The table lists lattice parameter c and shear modulus for 15 crystals with the wurtzite structure, calculated with CHGNet 0.3.0 in the chgnet package.

| crystal | c (Å) | shear modulus (GPa) |
|---|---|---|
| InAs | 7.2462 | 5.2 |
| CuCl | 6.2793 | 12.2 |
| ZnSe | 6.7095 | 17.4 |
| WN | 6.5497 | 37.9 |
| GaP | 6.3664 | 16.1 |
| AlN | 5.0094 | 70.0 |
| GaN | 5.2068 | 64.2 |
| ZnS | 6.3244 | 22.5 |
| GaSb | 7.3482 | 6.6 |
| AlAs | 6.7161 | 12.0 |
| GaAs | 6.7354 | 5.3 |
| InN | 5.7980 | 29.7 |
| AlSb | 7.2809 | 8.0 |
| BP | 5.2279 | 27.3 |
| MgS | 6.5267 | 13.8 |

The shear modulus ranges from 5.2 GPa for InAs to 70.0 GPa for AlN. Crystals with a larger lattice parameter c mostly have a lower shear modulus. Not every pair follows this. For WN the lattice parameter c is 6.5497 Å, for CuCl it is 6.2793 Å, yet the shear modulus of WN, at 37.9 GPa, is higher than the 12.2 GPa of CuCl. Averaged over the 4 crystals that contain nitrogen, the shear modulus is 50.5 GPa, against 13.3 GPa for the remaining ones.